Below you will find Fermi velocity, volume per atom and formation energy of 10 crystals of two elements. The numbers come from PBE calculations run in the unnamed plane-wave code. Keep in mind that PBE tends to overestimate volumes a little, which makes densities a little too low.

```
crystal  structure  mean Fermi velocity (×10⁵ m/s)  volume per atom (Å³)  formation energy (eV/atom)
MnFe3       P4/mmm                             2.6                 11.26                        0.04
CuO       P4_2/mmc                             2.9                 11.20                       -0.57
CoCu          R-3m                             3.6                 11.47                        0.14
Mn2Au       I4/mmm                             4.2                 15.34                        0.17
Zr2Au       I4/mmm                             4.2                 21.31                       -0.43
LiAl         Fd-3m                             5.5                 16.05                       -0.19
NiCu3        Fm-3m                             5.6                 11.67                        0.05
SnC        WC type                             7.9                 14.85                        1.59
GaSn     NiAs type                            11.0                 25.03                        0.07
InSn     CsCl type                            12.6                 27.85                        0.05
```

In most cases a higher Fermi velocity goes along with a larger volume per atom. The trend breaks for SnC and Zr2Au. With 7.9 ×10⁵ m/s against 4.2 ×10⁵ m/s, the Fermi velocity of SnC is higher, while its volume per atom of 14.85 Å³ is smaller than the 21.31 Å³ of Zr2Au. For volume per atom, the range runs from 11.20 Å³ for CuO up to 27.85 Å³ for InSn. Taking the 3 crystals that contain tin as one group, their mean volume per atom is 22.58 Å³, while the rest of the table averages 14.04 Å³.